The following table gives calculated band gaps for 12 crystals of two elements. The calculations used HSE06 as implemented in the unnamed plane-wave code. The mean atomic mass is given by the composition alone and requires no calculation of the crystal.

| crystal | mean atomic mass (u) | band gap (eV) |
|---|---|---|
| W2C (P-3m1) | 126.56 | 0.0 |
| TiSe2 (CdI2 type) | 68.60 | 0.0 |
| InN (zinc blende) | 64.41 | 0.5 |
| CdAs2 (I4_122) | 87.42 | 0.9 |
| Be2C (antifluorite) | 10.01 | 1.9 |
| K2Se (antifluorite) | 52.39 | 3.0 |
| Li2Te (antifluorite) | 47.16 | 3.2 |
| Na2S (antifluorite) | 26.01 | 3.5 |
| LiC (Immm) | 9.48 | 4.8 |
| ZrO2 (P4_2/nmc) | 41.07 | 5.7 |
| SiO2 (P6_322) | 20.03 | 7.3 |
| SiF4 (I-43m) | 20.82 | 10.3 |

On the whole, the band gap falls as the mean atomic mass rises, though the trend admits exceptions. ZrO2 has a higher mean atomic mass than Be2C (41.07 u against 10.01 u), yet its band gap is larger, at 5.7 eV against 1.9 eV.